### Calculated defect formation energy and maximum shift of a host atom: point defects in crystals that contain antimony

Each row holds one of 11 point defects in crystals that contain antimony. The columns give defect formation energy and maximum shift of a host atom. The values come from calculations with r2SCAN in VASP.

```json
[
  {"crystal": "In5SbAs3P", "crystal structure": "Cm", "defect": "Sb-on-As antisite (site 1 of 3), cell of 30 atoms", "defect formation energy (eV)": 0.4, "max. shift of a host atom (Å)": 0.157},
  {"crystal": "GaInSbP", "crystal structure": "Pmm2", "defect": "Li interstitial, cell of 33 atoms", "defect formation energy (eV)": -0.2, "max. shift of a host atom (Å)": 0.149},
  {"crystal": "Al2Ga2SbAs2P", "crystal structure": "Fmm2", "defect": "P vacancy, cell of 31 atoms", "defect formation energy (eV)": 3.8, "max. shift of a host atom (Å)": 0.501},
  {"crystal": "In5Sb2P3", "crystal structure": "R3m", "defect": "P vacancy (site 3 of 3), cell of 29 atoms", "defect formation energy (eV)": 2.8, "max. shift of a host atom (Å)": 0.516},
  {"crystal": "In3SbAsP", "crystal structure": "Pm", "defect": "P-on-As antisite (site 2 of 2), cell of 24 atoms", "defect formation energy (eV)": 0.2, "max. shift of a host atom (Å)": 0.067},
  {"crystal": "AlIn2Sb3", "crystal structure": "P3m1", "defect": "Al interstitial, cell of 25 atoms", "defect formation energy (eV)": 2.2, "max. shift of a host atom (Å)": 0.250},
  {"crystal": "Al4SbAs2P", "crystal structure": "I-4", "defect": "Sb-on-P antisite, cell of 32 atoms", "defect formation energy (eV)": 1.1, "max. shift of a host atom (Å)": 0.200},
  {"crystal": "LaAgSb2", "crystal structure": "P4/nmm", "defect": "Sb vacancy (8-fold site), cell of 31 atoms", "defect formation energy (eV)": 1.3, "max. shift of a host atom (Å)": 0.050},
  {"crystal": "BiSbSe3", "crystal structure": "–", "defect": "Sb vacancy, sheet, cell of 34 atoms", "defect formation energy (eV)": 2.2, "max. shift of a host atom (Å)": 0.220},
  {"crystal": "LiMgSb", "crystal structure": "half-Heusler", "defect": "Sb vacancy, cell of 23 atoms", "defect formation energy (eV)": 2.7, "max. shift of a host atom (Å)": 0.165},
  {"crystal": "Al4Sb2AsP", "crystal structure": "R3m", "defect": "Sb-on-Al antisite (next to 1 As and 3 P), cell of 32 atoms", "defect formation energy (eV)": 2.3, "max. shift of a host atom (Å)": 0.285}
]
```

Of the crystals in the table, the P vacancy in In5Sb2P3 has the largest maximum shift of a host atom, at 0.516 Å. The smallest maximum shift of a host atom belongs to the Sb vacancy in LaAgSb2, at 0.050 Å. The table shows a tendency. As the defect formation energy grows, the maximum shift of a host atom mostly grows as well. One exception is the Sb vacancy in LiMgSb. Its defect formation energy of 2.7 eV exceeds the 2.2 eV of the Al interstitial in AlIn2Sb3. Its maximum shift of a host atom, 0.165 Å, is nevertheless smaller than the 0.250 Å of the Al interstitial in AlIn2Sb3.

The defects are neutral. Their energies refer to atoms exchanged with the pure elements.